Table of effective electron mass and density for crystals of four elements

The table below lists effective electron mass and density for 7 crystals of four elements. All values were calculated with PBE in the unnamed plane-wave code.

```
crystal,structure,electron mass (mₑ),density (g/cm³)
SrTi2PbO6,Imm2,0.82,6.389
SrHf2PbO6,P4mm,0.50,8.561
BaSr3Sn4O12,P-42m,0.28,6.354
Mg4ZnCd2O7,Cm,0.24,5.401
Mg2ZnHgO4,Amm2,0.22,5.526
YAlIn2N4,Cm,0.14,5.523
Cd5TeSe3S,Imm2,0.05,5.277
```

The density of SrHf2PbO6 is the highest here, 8.561 g/cm³. The density of Cd5TeSe3S is the lowest, 5.277 g/cm³. Crystals with a larger effective electron mass mostly have a higher density as well. It is a tendency, not a strict rule.

SrTi2PbO6 is one case that doesn't fit. Its effective electron mass of 0.82 mₑ is larger than the 0.50 mₑ of SrHf2PbO6. Its density of 6.389 g/cm³ is lower than the 8.561 g/cm³ of SrHf2PbO6. 3 crystals in the table contain strontium. Their mean density is 7.101 g/cm³, against 5.432 g/cm³ for the others.